## Substitution energy and change in volume per atom of oxygen-doped crystals that contain nitrogen

This table gives 10 oxygen-doped crystals that contain nitrogen with their substitution energy and change in volume per atom, calculated in MACE 0.3.16 with MACE-MPA-0+D3(BJ).

```
crystal	crystal structure	defect	substitution energy (eV)	change in volume (%)
Si3Ge3N8	Cc	O-doped, cell of 28 atoms	-1.70	0.694
Ge3N4	P6_3/m	O-doped, cell of 28 atoms	-1.71	0.441
Si5GeN8	Pm	O-doped, cell of 28 atoms	-1.86	0.510
Al3B5N8	Cm	O-doped, cell of 32 atoms	-1.92	0.697
Si2SnN4	Cc	O-doped, cell of 28 atoms	-2.39	0.368
GaInN2	P3m1	O-doped, +1% biaxial strain in the (0001) plane, cell of 36 atoms	-2.73	0.137
Hf3N4	I-43d	O-doped, cell of 28 atoms	-2.77	0.209
ZrCdN2	R-3m	O-doped, cell of 28 atoms	-3.11	-0.231
Sc5AlN6	P2/m	O-doped, cell of 24 atoms	-3.26	-0.710
Ca2NCl	R-3m	O-doped, cell of 28 atoms	-3.41	-1.251
```

Change in volume per atom spans from −1.251 % for O-doped Ca2NCl to 0.697 % for O-doped Al3B5N8. On the whole, change in volume per atom follows substitution energy: the higher the substitution energy, the larger the change in volume per atom, with exceptions. One exception: the substitution energy of O-doped Ge3N4 is higher than that of O-doped Al3B5N8, −1.71 eV against −1.92 eV, yet its change in volume per atom, 0.441 %, is smaller than 0.697 %. Change in volume per atom averages 0.548 % over the 3 crystals that contain germanium and −0.112 % over the remaining ones. The defects are neutral. Their energies are for atoms exchanged with the pure elements.